Crystals that contain selenium: Young's modulus, formation energy and bulk modulus

We ran PET-MAD-S 1.6 calculations in UPET 0.3.1 on 9 crystals that contain selenium, and the table shows the resulting Young's modulus, formation energy and bulk modulus.

| crystal | Young's modulus (GPa) | formation energy (eV/atom) | bulk modulus (GPa) |
|---|---|---|---|
| V3GeTe5Se (Fmm2) | 126.81 | −0.22 | 84.5 |
| Ir3TeSe5 (Cm) | 121.31 | −0.38 | 92.5 |
| HfTiSe4 (Pc) | 95.40 | −1.21 | 86.4 |
| CdSe2 (Pa-3) | 61.45 | −0.47 | 52.2 |
| Zn3Hg3TeSe5 (P31m) | 48.78 | −0.50 | 50.0 |
| Zn3Hg3Te4Se2 (Cm) | 46.29 | −0.42 | 45.0 |
| Mg2Cd2HgSe5 (P3m1) | 44.02 | −0.94 | 47.8 |
| CdHgSeS (P3m1) | 40.14 | −0.52 | 52.2 |
| Cd3TeSeS (Cm) | 38.24 | −0.71 | 47.0 |

On the whole, the bulk modulus follows the Young's modulus: where the Young's modulus is higher, the bulk modulus tends to be higher too. The tendency does not hold for Zn3Hg3Te4Se2 and CdHgSeS. Although the Young's modulus of Zn3Hg3Te4Se2 is higher (46.29 GPa against 40.14 GPa), its bulk modulus is lower than that of CdHgSeS (45.0 GPa against 52.2 GPa). Averaged over the 4 crystals that contain mercury, the Young's modulus is 44.81 GPa, compared with 88.64 GPa for the rest.